# Lattice parameter a and formation energy across crystals of space group P3m1 that contain carbon

We calculated the lattice parameter a and formation energy for 16 crystals of space group P3m1 that contain carbon, using PBEsol in VASP, and collected the results in the table that follows.

| crystal | a (Å) | formation energy (eV/atom) |
|---|---|---|
| Nb3VC2N2 | 2.936 | -0.7810 |
| VMoC | 2.956 | -0.3743 |
| Hf3Ti3C4 | 3.158 | -0.7509 |
| TiTa4NbC6 | 3.129 | -0.7206 |
| Ta3NbC2 | 3.100 | -0.6319 |
| SrCa2CO | 3.815 | -0.8275 |
| Hf3V3C4 | 3.119 | -0.5248 |
| TaSi3SnC3 | 3.155 | 0.3910 |
| SiPbC2 | 3.385 | 0.8542 |
| HfSiSnC | 3.221 | 0.3927 |
| Si3Ge3PbC | 3.848 | 0.3293 |
| TaMoCN | 2.907 | -0.5566 |
| HfTa5Ge3C3 | 3.181 | 0.1582 |
| Sc2CS | 3.765 | -0.8757 |
| ZrHf3Al2C2 | 3.254 | -0.7382 |
| HfTaNb2C2 | 3.132 | -0.5960 |

Knowing the lattice parameter a of a crystal here doesn't tell you much about its formation energy, since the two aren't related in any obvious way. Si3Ge3PbC comes out with the largest lattice parameter a in the table, 3.848 Å, while TaMoCN has the smallest, 2.907 Å.